Crystals of space group P3: formation energy, density, longitudinal speed of sound and Debye temperature

The table lists the formation energy, density, longitudinal speed of sound and Debye temperature of 10 crystals of space group P3, calculated with MACE-MPA-0 in MACE 0.3.16.

| crystal | formation energy (eV/atom) | density (g/cm³) | longitudinal speed of sound (km/s) | elastic Debye temperature (K) |
|---|---|---|---|---|
| Si9SnC2 | 0.203 | 3.1 | 6.03 | 426.5 |
| Si9Sn2C | 0.163 | 3.4 | 5.47 | 363.7 |
| Tl2SnBiAsS6 | −0.334 | 5.4 | 2.62 | 150.4 |
| Na2SnBiAsS6 | −0.552 | 3.9 | 3.18 | 181.2 |
| Ta2Nb3VN6 | −0.931 | 9.7 | 6.19 | 438.2 |
| Sc2AlGa3PN5 | −0.951 | 4.4 | 6.19 | 465.8 |
| Ta2VN3 | −0.967 | 11.7 | 5.90 | 430.0 |
| Ba3Zn3AsPTeO14 | −2.196 | 5.0 | 4.83 | 333.6 |
| BaLi2MgAsPO8 | −2.487 | 4.0 | 6.12 | 510.1 |
| SrLi2MgAsPO8 | −2.487 | 3.7 | 6.34 | 517.6 |

Crystals with a higher Debye temperature mostly have a higher longitudinal speed of sound as well. BaLi2MgAsPO8 goes against this tendency. Its Debye temperature is higher than that of Ta2Nb3VN6 (510.1 K against 438.2 K), yet its longitudinal speed of sound is lower (6.12 km/s against 6.19 km/s). Averaged over the 4 crystals that contain tin, the longitudinal speed of sound is 4.33 km/s. For the rest it is 5.93 km/s.